# Results for crystals of four elements: density, Debye temperature, volume per atom and Poisson's ratio

This table holds the density, Debye temperature, volume per atom and Poisson's ratio of 9 crystals of four elements. All values were computed in SevenNet 0.13.0 at the SevenNet-l3i5 level.

```
crystal     structure  density (g/cm³)  elastic Debye temperature (K)  volume per atom (Å³)  Poisson's ratio
TiMn2SnO6          R3            5.201                          447.1                 11.89            0.359
Cd4SiSnO8        P2/m            6.968                          370.1                 12.33            0.360
Zr5AlSiC3         R3m            5.605                          500.4                 16.21            0.261
Li2TaNbO6        Pmm2            4.925                          480.6                 12.94            0.291
Li2NbBiO6        P4/m            5.416                          485.0                 12.62            0.269
ZrTiPb2O6      P4/mmm            7.817                          437.6                 13.80            0.293
La8SeS7O4          Pm            5.251                          254.5                 23.38            0.305
La2ScGaO6        C2/m            6.315                          459.2                 12.84            0.315
TaNb3As2P2       Pmm2            8.178                          413.9                 17.04            0.303
```

The Poisson's ratio ranges from 0.261 for Zr5AlSiC3 up to 0.360 for Cd4SiSnO8. In most cases a crystal whose Debye temperature is higher than another's has a Poisson's ratio that is lower. One case against the tendency: TiMn2SnO6 has a Debye temperature of 447.1 K and La8SeS7O4 one of 254.5 K, but the Poisson's ratio of TiMn2SnO6 (0.359) is higher than that of La8SeS7O4 (0.305).